A table of maximum shift of a host atom, outward shift of the neighbours and maximum gap near the Fermi level for point defects in crystals that contain zirconium

What the table holds is the maximum shift of a host atom, outward shift of the neighbours and maximum gap near the Fermi level of 7 point defects in crystals that contain zirconium, and every value comes from a PBE+D3(BJ) calculation run in GPAW 26.7.0.

| crystal | crystal structure | defect | max. shift of a host atom (Å) | mean outward shift of neighbours (Å) | max. gap near the Fermi level (eV) |
|---|---|---|---|---|---|
| Zr2SeS3 | P3m1 | Se-on-S antisite (site 1 of 3), cell of 24 atoms | 0.037 | 0.029 | 0.350 |
| ZrSnS4 | P-3m1 | S-on-Sn antisite, cell of 24 atoms | 0.094 | −0.092 | 0.789 |
| ZrHfSn2S8 | P3m1 | S vacancy (site 2 of 8), cell of 35 atoms | 0.692 | 0.035 | 0.638 |
| ZrHfTi2S8 | P3m1 | Ti vacancy (site 2 of 2), cell of 35 atoms | 0.859 | −0.194 | 0.333 |
| ZrHfS4 | P-3m1 | S vacancy (site 4 of 4), cell of 35 atoms | 0.338 | 0.318 | 0.646 |
| ZrSe2 | CdI2 type | Se-on-Zr antisite, +0.75% biaxial strain in the (0001) plane, cell of 27 atoms | 0.055 | −0.048 | 0.255 |
| ZrS2 | CdI2 type | S vacancy, −4.5% biaxial strain in the (0001) plane, cell of 26 atoms | 0.261 | 0.252 | 0.610 |

Here the maximum gap near the Fermi level doesn't say much about the maximum shift of a host atom, and the two don't line up in any clear way. In maximum gap near the Fermi level, the S vacancy in ZrHfSn2S8 and the S vacancy in ZrHfS4 are almost level, 0.638 eV against 0.646 eV. In maximum shift of a host atom they are clearly apart, 0.692 Å against 0.338 Å.